Crystals of space group P3m1 that contain nitrogen: density, density of states near the Fermi level and volume per atom

This section collects density, density of states near the Fermi level and volume per atom for 7 crystals of space group P3m1 that contain nitrogen. The values are results of optB88-vdW calculations carried out with VASP 6.6.1.

```
crystal	density (g/cm³)	DOS within 0.2 eV of the Fermi level (states/eV per atom)	volume per atom (Å³)
TaWN2	12.969	0.634	12.57
TaMoN2	10.001	0.600	12.66
Nb2CN	6.306	0.724	13.95
Ga2PN	4.769	0.084	16.06
Al2InAsN2	4.645	0.125	16.19
Ga2AsN	5.480	0.147	17.30
Ga2SbN	5.753	0.371	19.86
```

The largest volume per atom in the table belongs to Ga2SbN, at 19.86 Å³, and the smallest to TaWN2, at 12.57 Å³. The volume per atom and the density tend to move in opposite directions: a larger volume per atom usually comes with a lower density. Against this trend, Ga2SbN has a larger volume per atom than Ga2PN (19.86 Å³ versus 16.06 Å³), and still the density of Ga2SbN is higher: 5.753 g/cm³ against 4.769 g/cm³. The higher density of Ga2SbN comes entirely from its heavier atoms. Its mean atomic mass is 68.8 u, whereas that of Ga2PN is 46.1 u, and this more than offsets the larger volume per atom of Ga2SbN, because density is mean atomic mass divided by volume per atom. Each step down the group in the series Ga2PN 16.06 Å³, Ga2AsN 17.30 Å³, Ga2SbN 19.86 Å³ brings a higher value of the volume per atom. Crystals that contain gallium, of which there are 3, show a mean volume per atom of 17.74 Å³, while the other crystals average 13.84 Å³.